For 9 films that contain nitrogen, the table gives the surface energy and mean nearest-neighbour distance, all calculated in UPET at the PET-OMAD-S level.

```
crystal           crystal structure    film  surface energy (J/m²)  mean nearest-neighbour distance (Å)
NbW2CN2(100)                     C2   6.1 Å                   3.14                               2.0783
ScAlGaN3(010)                  C2/c  13.9 Å                   1.88                               2.0408
GaInN2(110)                   I-42d   6.8 Å                   1.60                               1.9449
AlN(11-20)                 wurtzite  11.0 Å                   2.37                               1.8534
YN(110)                   rock salt   5.1 Å                   2.65                               2.3436
ScAlN2(010)                    C2/m   6.0 Å                   2.67                               1.9442
Al3GaP2N2(11-20)               P3m1   3.5 Å                   0.53                               1.9872
ZrHf3CN3(11-20)                 R3m   8.1 Å                   3.04                               2.1608
ScInN2(010)                    Cmmm   4.6 Å                   1.06                               2.1866
```

YN(110) comes out on top for mean nearest-neighbour distance with 2.3436 Å, while AlN(11-20) sits at the bottom with 1.8534 Å. There is no clear connection between the mean nearest-neighbour distance and the surface energy for these crystals. GaInN2(110) and ScAlN2(010) nearly match in mean nearest-neighbour distance (1.9449 Å and 1.9442 Å), while their values of surface energy, 1.60 J/m² and 2.67 J/m², are clearly apart.